## Results for crystals of space group Imm2: density and volume per atom

The table lists the density and volume per atom of 8 crystals of space group Imm2, which I calculated with PET-MAD-S 1.6 in UPET. These calculations do not show whether all of these crystals can be made, and some of them exist only on paper.

```
crystal,density (g/cm³),volume per atom (Å³)
Al2In3P5,3.91,23.5
BiSbTe2Se,7.09,31.1
Si5Ge3Sn2,4.19,23.6
WMo3N4,10.86,10.1
ZrHf2Ta2N5,12.90,11.3
HfTa2Nb2C5,11.46,11.4
Cd3TeSeS,5.38,29.6
HfTi3,7.10,18.8
```

The density and the volume per atom tend to run against each other: a higher density mostly comes with a smaller volume per atom. An exception to this tendency: BiSbTe2Se has a density of 7.09 g/cm³, above the 3.91 g/cm³ of Al2In3P5, but its volume per atom (31.1 Å³) is larger than that of Al2In3P5 (23.5 Å³). Since density is the mean atomic mass divided by the volume per atom, BiSbTe2Se can be denser than Al2In3P5 despite its larger volume per atom. Its atoms are heavier on average, 133.0 u against 55.3 u. BiSbTe2Se and HfTi3 have nearly the same density (7.09 g/cm³ and 7.10 g/cm³) but clearly different volumes per atom (31.1 Å³ and 18.8 Å³). Of all entries, ZrHf2Ta2N5 shows the highest density, at 12.90 g/cm³, while the lowest density belongs to Al2In3P5, at 3.91 g/cm³.